## Values of distance to the site's neighbours and gap between filled and empty levels in a set of aluminium-doped crystals

For 10 aluminium-doped crystals, the distance to the site's neighbours and gap between filled and empty levels were calculated with PBEsol using Quantum ESPRESSO 7.5, and the results are collected below.

| crystal | crystal structure | defect | mean distance to neighbours (Å) | gap between filled and empty levels (eV) |
|---|---|---|---|---|
| Sc2InN3 | Immm | Al-doped, cell of 30 atoms | 2.15 | 1.211 |
| Ga2InN3 | Cmc2_1 | Al-doped, cell of 24 atoms | 1.93 | 1.165 |
| Sc4InN5 | I4/m | Al-doped, cell of 40 atoms | 2.17 | 0.785 |
| Sc3InN4 | C2/m | Al-doped, cell of 32 atoms | 2.15 | 0.559 |
| GaIn3N4 | Pm | Al-doped, cell of 32 atoms | 1.94 | 0.105 |
| Zn2HgTe2Se | I-4m2 | Al-doped, cell of 30 atoms | 2.64 | 0.000 |
| Hg2TeSe | R3m | Al-doped, cell of 28 atoms | 2.58 | 0.000 |
| ZnCdO2 | R3m | Al-doped, cell of 28 atoms | 1.79 | 0.000 |
| GeC | zinc blende | Al-doped, cell of 32 atoms | 2.00 | 0.000 |
| Si2Ge3SnN8 | Imm2 | Al-doped, cell of 28 atoms | 2.00 | 0.000 |

The distance to the site's neighbours of Al-doped Ga2InN3 (1.93 Å) is close to that of Al-doped GaIn3N4 (1.94 Å), yet their gap between filled and empty levels values differ clearly (1.165 eV and 0.105 eV). Knowing the distance to the site's neighbours of a crystal here says little about its gap between filled and empty levels. The 5 crystals that contain indium have a mean gap between filled and empty levels of 0.765 eV, the others one of 0.000 eV.